Elastic constant C13, elastic constant C12 and Young's modulus across crystals that contain silver

The table lists elastic constant C13, elastic constant C12 and Young's modulus for 15 crystals that contain silver, calculated at the EAM level with LAMMPS.

| crystal | C13 (GPa) | C12 (GPa) | Young's modulus (GPa) |
|---|---|---|---|
| TiAg3 (P4/mmm) | 90 | 60.43 | 81.7 |
| Ag5Pd3 (I4/mmm) | 115 | 80.57 | 105.5 |
| Cu3Ag2 (R-3m) | 84 | 85.65 | 85.2 |
| NiAg (R-3m) | 91 | 100.65 | 101.2 |
| Ni3CuAg2 (P3m1) | 83 | 102.48 | 89.6 |
| CoNi3Cu8Ag4 (P3m1) | 88 | 106.80 | 83.6 |
| CoCu5Ag2 (P3m1) | 90 | 110.12 | 79.1 |
| Co3NiCu8Ag4 (P3m1) | 91 | 111.72 | 89.7 |
| Ag3Pt (P6_3/mmc) | 88 | 117.41 | 114.4 |
| Co4Ag3Pd (R-3m) | 115 | 128.41 | 147.5 |
| CoAg (NiAs type) | 100 | 129.33 | 133.9 |
| Co5Ni4Ag (P3m1) | 94 | 132.87 | 152.2 |
| Co4AgPd3 (R-3m) | 129 | 144.74 | 163.3 |
| AgW3 (R-3m) | 172 | 185.30 | 293.4 |
| AgW4 (I4/mmm) | 207 | 205.34 | 295.6 |

Where the elastic constant C12 is higher, the Young's modulus is usually higher too. Compared with Ag5Pd3, CoCu5Ag2 has a higher elastic constant C12, 110.12 GPa against 80.57 GPa, but a lower Young's modulus, 79.1 GPa against 105.5 GPa. Crystals that contain copper (5 in total) average 85.4 GPa in Young's modulus, the others 158.9 GPa.